We calculate the band gaps of 15 crystals with the zinc-blende structure with RPBE, using the unnamed plane-wave code, and collect the values in the table below. The calculations do not produce the mean atomic mass. It comes directly from the chemical formula.

```
crystal  mean atomic mass (u)  band gap (eV)
CsRe                    159.6           0.00
InN                      64.4           0.00
InAs                     94.9           0.00
GaSb                     95.7           0.00
HgS                     116.3           0.00
GaAs                     72.3           0.07
CdSe                     95.7           0.58
CdTe                    120.0           0.60
ZnTe                     96.5           1.03
CdS                      72.2           1.13
BAs                      42.9           1.27
AlSb                     74.4           1.28
BP                       20.9           1.33
GaP                      50.3           1.49
AlP                      29.0           1.76
```

Replacing one element by the next heavier one in its group gives no steady trend in the band gap: BP 1.33 eV, AlP 1.76 eV, GaP 1.49 eV. The table shows a tendency for the band gap to decrease as the mean atomic mass increases.

Counter to this tendency, the band gap of ZnTe (1.03 eV) is larger than that of InN (0.00 eV), even though the mean atomic mass of ZnTe is higher (96.5 u vs 64.4 u). For InAs and ZnTe, the band gap differs clearly (0.00 eV and 1.03 eV), although the mean atomic mass is nearly the same (94.9 u and 96.5 u).